We have now calculated the density and band gap for 9 crystals of space group P6_3/mcm, using PBEsol in VASP 6.6.1, and the results are collected in the table.

\begin{tabular}{lrr}
\hline
crystal & density (g/cm³) & band gap (eV) \\
\hline
Li2CO3 & 2.55 & 3.6 \\
K2CO3 & 2.58 & 4.3 \\
Na2CO3 & 2.70 & 4.2 \\
Rb2CO3 & 3.77 & 3.8 \\
Cs2CO3 & 4.53 & 3.3 \\
Ti5Ge3 & 6.06 & 0.0 \\
Zr5Ge3 & 7.25 & 0.0 \\
Zr5SiSn3 & 7.50 & 0.0 \\
Ta5Si3 & 13.03 & 0.0 \\
\hline
\end{tabular}

If we take only the 5 crystals that contain oxygen, their mean band gap is 3.8 eV, while the rest of the table averages 0.0 eV. On the whole, the band gap goes down as the density goes up, although some crystals may not fit the trend. Na2CO3 and Li2CO3 go against this. The density of Na2CO3 is higher (2.70 g/cm³ versus 2.55 g/cm³), but its band gap, 4.2 eV, is larger than the 3.6 eV of Li2CO3.